### Point defects in crystals that contain bromine: defect formation energy and gap between filled and empty levels

Here are 11 point defects in crystals that contain bromine. The defect formation energy and gap between filled and empty levels in each row come from PBE calculations run in the unnamed plane-wave code.

| crystal | crystal structure | defect | defect formation energy (eV) | gap between filled and empty levels (eV) |
|---|---|---|---|---|
| MoPBr | – | P-on-Br antisite, sheet, cell of 36 atoms | −0.088 | 0.1 |
| RbTl5BrCl5 | Pmmm | Br-on-Cl antisite (site 1 of 3), cell of 24 atoms | 0.224 | 2.6 |
| Ag3IBr2 | P-3m1 | Ag vacancy (next to 6 Br), cell of 23 atoms | 0.230 | 0.0 |
| Ag4Br3Cl | Pm-3m | Cl interstitial, cell of 33 atoms | 0.543 | 0.0 |
| LiBr | rock salt | Li vacancy, cell of 53 atoms | 0.761 | 0.0 |
| KBrO3 | R3m | O vacancy, cell of 44 atoms | 0.776 | 2.5 |
| TaAsBr | – | As vacancy, sheet, cell of 35 atoms | 1.218 | 0.0 |
| CsKPdBr4 | Pmmm | Br vacancy, cell of 27 atoms | 1.980 | 0.4 |
| TlBr | rock salt | H interstitial, cell of 33 atoms | 2.221 | 1.2 |
| CsCu2Br3 | Cmcm | Cu-on-Br antisite (4-fold site), cell of 24 atoms | 2.635 | 1.9 |
| Cs2Rb2BrCl3 | Pmm2 | Cl vacancy (next to 2 Br, 4 Cl, 4 Cs and 4 Rb), +0.8% biaxial strain in the (100) plane, cell of 31 atoms | 4.383 | 0.1 |

The defect formation energy and the gap between filled and empty levels vary here without any clear connection. Same defect formation energy within a small margin, 0.761 eV for the Li vacancy in LiBr and 0.776 eV for the O vacancy in KBrO3, but a clear gap in gap between filled and empty levels: 0.0 eV and 2.5 eV. All defects here are neutral. Their energies assume atoms are exchanged with the pure elements.